Calculated effective hole mass, effective electron mass and band gap for crystals that contain sodium

The table below gives the effective hole mass, effective electron mass and band gap of 11 crystals that contain sodium, calculated with PBEsol in VASP 6.6.1.

| crystal | structure | hole mass (mₑ) | electron mass (mₑ) | band gap (eV) |
|---|---|---|---|---|
| NaLi2Bi | Heusler | 0.1 | 0.25 | 0.4 |
| NaSbS3 | R3c | 2.9 | 0.41 | 0.4 |
| NaLi2CuS2 | P-6m2 | 0.6 | 0.13 | 0.5 |
| NaLi2LaP2 | P-3m1 | 0.5 | 0.41 | 0.7 |
| NaAlCd2Te4 | I-42m | 0.3 | 0.12 | 1.1 |
| RbNaS3 | Cmc2_1 | 2.6 | 0.56 | 1.2 |
| Na3AsS4 | P-42_1c | 0.9 | 0.57 | 1.4 |
| KNaMnF4 | I4mm | 1.2 | 0.55 | 1.6 |
| CsNaPb2Cl6 | P4/mmm | 0.2 | 0.27 | 1.9 |
| KNa3I4 | Pm-3m | 0.8 | 0.28 | 3.4 |
| NaYBr2Cl2 | R3m | 0.9 | 1.57 | 3.8 |

- The largest effective electron mass in the table belongs to NaYBr2Cl2 (1.57 mₑ). The smallest effective electron mass belongs to NaAlCd2Te4 (0.12 mₑ).
- There is a general tendency for the effective hole mass to be larger where the effective electron mass is larger, although the pattern is not strict.
- An exception is Na3AsS4 compared with NaSbS3: although the effective electron mass of Na3AsS4 is larger (0.57 mₑ against 0.41 mₑ), its effective hole mass is smaller (0.9 mₑ against 2.9 mₑ).
- Comparing RbNaS3 with Na3AsS4 shows that similar effective electron masses (0.56 mₑ, 0.57 mₑ) can coexist with quite different effective hole masses (2.6 mₑ, 0.9 mₑ).

Calculations of this sort leave open whether each of these crystals can be made. Some have so far existed only on paper.